### Minimum direct gaps across crystals that contain gallium

Listed are 16 crystals that contain gallium with their minimum direct gaps, as calculated with HSE06 in VASP 6.6.1. The calculations use structures relaxed with r2SCAN. Unlike the other columns, the mean atomic mass comes from the formula alone.

| crystal | minimum direct gap (eV) | mean atomic mass (u) |
|---|---|---|
| GaIn2Sb3 (P3m1) | 0.174 | 110.77 |
| Ga2InSb3 (I-4m2) | 0.522 | 103.26 |
| Ga3AgAs2Te2 (P-4m2) | 0.727 | 90.26 |
| AlGa3Sb4 (P-43m) | 1.001 | 90.40 |
| NbGaPt (half-Heusler) | 1.093 | 119.24 |
| Al3GaIn2As6 (P3m1) | 1.100 | 69.15 |
| GaBAsN (Pmn2_1) | 1.526 | 42.37 |
| Al3Ga2As5 (R3m) | 1.908 | 59.50 |
| Ga2Se3 (Cc) | 2.120 | 75.27 |
| AlGa4P5 (I-4m2) | 2.279 | 46.07 |
| Sc2AlGa3N6 (P2/m) | 2.632 | 34.18 |
| GaSnCl5 (Immm) | 3.165 | 52.24 |
| SrTiGa2O6 (R32) | 3.251 | 37.09 |
| MgAlGaSe4 (I-4) | 3.344 | 62.41 |
| GaSnBO4 (Pnma) | 4.025 | 37.61 |
| GaPbBO4 (Pnma) | 4.488 | 50.25 |

The minimum direct gap and the mean atomic mass largely run against each other: a larger minimum direct gap usually comes with a lower mean atomic mass. One exception is MgAlGaSe4 compared with GaBAsN: its minimum direct gap is larger (3.344 eV against 1.526 eV), but its mean atomic mass is higher (62.41 u against 42.37 u).